For 18 films that contain niobium, the density of states near the Fermi level and work function were calculated with PBEsol using CP2K, and the results are given below. Structures used here come from an earlier relaxation with r2SCAN.

```
crystal          crystal structure    film  DOS within 0.2 eV of the Fermi level (states/eV per atom)  work function (eV)
NbSi3C4(11-20)                 R3m   4.7 Å                                                       0.22               4.649
NbSiC2(11-20)                  R3m   9.6 Å                                                       0.33               4.008
Ta5NbC3N3(010)                Amm2  13.6 Å                                                       0.34               4.640
Hf2NbVN4(010)                   Cm   6.2 Å                                                       0.42               3.524
TaNbSe8(100)                  P422  11.8 Å                                                       0.44               5.273
TiNbCN(010)                   C2/m   4.6 Å                                                       0.46               3.955
NbO2(100)                     C2/m   6.1 Å                                                       0.51               2.826
NbAl5Ni2(100)               I4/mmm   3.9 Å                                                       0.55               4.425
TaNbC2(010)                   C2/m   4.7 Å                                                       0.58               4.315
Nb2Al3Cu(10-10)           P6_3/mmc   8.8 Å                                                       0.63               4.356
NbW2Mo3(100)                  C2/m  19.0 Å                                                       0.63               4.264
Nb2SbC(11-20)             P6_3/mmc   8.3 Å                                                       0.64               4.338
Nb2CN(100)                    Imm2   4.5 Å                                                       0.69               4.054
NbWMo(010)                    Fmm2   9.0 Å                                                       0.76               4.745
NbMo2(10-10)                 P-3m1  11.6 Å                                                       0.78               4.075
NbW4(110)                   I4/mmm   6.7 Å                                                       0.97               4.975
TiNb2Mo3(110)               P4/mmm   9.0 Å                                                       1.05               4.700
Nb2Ni(100)                  I4/mcm  12.3 Å                                                       1.19               3.779
```

No clear connection between the density of states near the Fermi level and the work function appears in these data. TaNbSe8(100) has the largest work function, 5.273 eV, while NbO2(100) has the smallest, 2.826 eV. Averaged over the 3 crystals that contain tantalum, the work function is 4.743 eV. For the rest it is 4.178 eV.